Calculations with PBEsol in VASP 6.6.1 gave the formation energy, volume per atom and density of states near the Fermi level of the 8 crystals of three elements listed here.

| crystal | structure | formation energy (eV/atom) | volume per atom (Å³) | DOS within 0.2 eV of the Fermi level (states/eV per atom) |
|---|---|---|---|---|
| CuAuBr2 | R-3m | −0.02 | 20.25 | 0.33 |
| In3AsN2 | Imm2 | 0.03 | 18.92 | 0.10 |
| CoAuSn2 | P-3m1 | −0.19 | 18.92 | 0.55 |
| CuAu2Bi | Heusler | 0.20 | 18.86 | 0.50 |
| WMoO5 | I4mm | −1.92 | 17.61 | 0.39 |
| TaCuS3 | Amm2 | −0.50 | 17.23 | 0.41 |
| HfPd4Ge | P-6m2 | −0.55 | 15.58 | 0.59 |
| AlCo2Ag | Heusler | 0.07 | 12.48 | 1.27 |

The crystals with the larger volume per atom generally had the lower density of states near the Fermi level. An exception was CoAuSn2: its volume per atom of 18.92 Å³ was larger than the 17.61 Å³ of WMoO5, yet its density of states near the Fermi level, 0.55 states/eV per atom, was higher than that of WMoO5, 0.39 states/eV per atom. Of the crystals listed, AlCo2Ag had the highest density of states near the Fermi level, 1.27 states/eV per atom, and In3AsN2 had the lowest density of states near the Fermi level, 0.10 states/eV per atom.